In this example, 13 crystals of space group Pmmn are compared. Their mean nearest-neighbour distance and density were calculated with LDA, using VASP. No calculation is needed for the mean atomic mass, since it follows from the formula of each crystal.

<table>
<tr><th>crystal</th><th>mean nearest-neighbour distance (Å)</th><th>mean atomic mass (u)</th><th>density (g/cm³)</th></tr>
<tr><td>MgSn</td><td>2.995</td><td>71.5</td><td>5.1</td></tr>
<tr><td>Ag3Sn</td><td>2.886</td><td>110.6</td><td>10.5</td></tr>
<tr><td>ZrHfSi2</td><td>2.685</td><td>81.5</td><td>7.9</td></tr>
<tr><td>ZrHfSe4</td><td>2.644</td><td>97.6</td><td>7.2</td></tr>
<tr><td>ZrHfS4</td><td>2.511</td><td>66.3</td><td>5.7</td></tr>
<tr><td>Ti3Cu2Ru</td><td>2.507</td><td>62.0</td><td>7.5</td></tr>
<tr><td>PdSi</td><td>2.484</td><td>67.3</td><td>8.1</td></tr>
<tr><td>Zr2CN</td><td>2.281</td><td>52.1</td><td>7.1</td></tr>
<tr><td>YScN2</td><td>2.268</td><td>40.5</td><td>5.4</td></tr>
<tr><td>ScInN2</td><td>2.222</td><td>46.9</td><td>6.7</td></tr>
<tr><td>Nb2CN</td><td>2.176</td><td>53.0</td><td>8.3</td></tr>
<tr><td>ScAlN2</td><td>2.060</td><td>25.0</td><td>4.3</td></tr>
<tr><td>Ta2O5</td><td>1.925</td><td>63.1</td><td>7.7</td></tr>
</table>

As a rule, crystals with a larger mean nearest-neighbour distance are seen to have a higher mean atomic mass as well, although there are exceptions. The trend does not hold everywhere. Compared with Ta2O5, YScN2 has a larger mean nearest-neighbour distance (2.268 Å against 1.925 Å), but its mean atomic mass is lower (40.5 u against 63.1 u). The mean nearest-neighbour distance ranges from 1.925 Å for Ta2O5 to 2.995 Å for MgSn.